Results for crystals of space group C2/m: Young's modulus and mean nearest-neighbour distance

The table lists Young's modulus and mean nearest-neighbour distance for 10 crystals of space group C2/m. All values were calculated with SevenNet-l3i5+D3(BJ) in SevenNet 0.13.0.

```
crystal,Young's modulus (GPa),mean nearest-neighbour distance (Å)
Na3Ag2Cl5,32.3,2.769
MgGeO3,92.0,1.874
YSc2In2N5,246.1,2.270
Zr2HfSe6,53.2,2.680
MgZnH4O4,95.5,1.199
Cd3Bi2S2Cl8,28.2,2.620
Hg3Bi2S2Cl8,26.4,2.612
Zn3Bi2S2Cl8,35.0,2.564
Bi2Te2O,29.2,2.837
Y2SiGeO7,130.8,1.794
```

- The mean nearest-neighbour distance and the Young's modulus tend to move in opposite directions in this table.
- The tendency does not hold for Na3Ag2Cl5 and Hg3Bi2S2Cl8. Here Na3Ag2Cl5 has the larger mean nearest-neighbour distance, 2.769 Å against 2.612 Å, but a higher Young's modulus, 32.3 GPa against 26.4 GPa.
- The mean Young's modulus is 29.7 GPa for crystals that contain bismuth, of which there are 4. For the rest it is 108.3 GPa.
- YSc2In2N5 has the highest Young's modulus in the table, at 246.1 GPa. Hg3Bi2S2Cl8 has the lowest, at 26.4 GPa.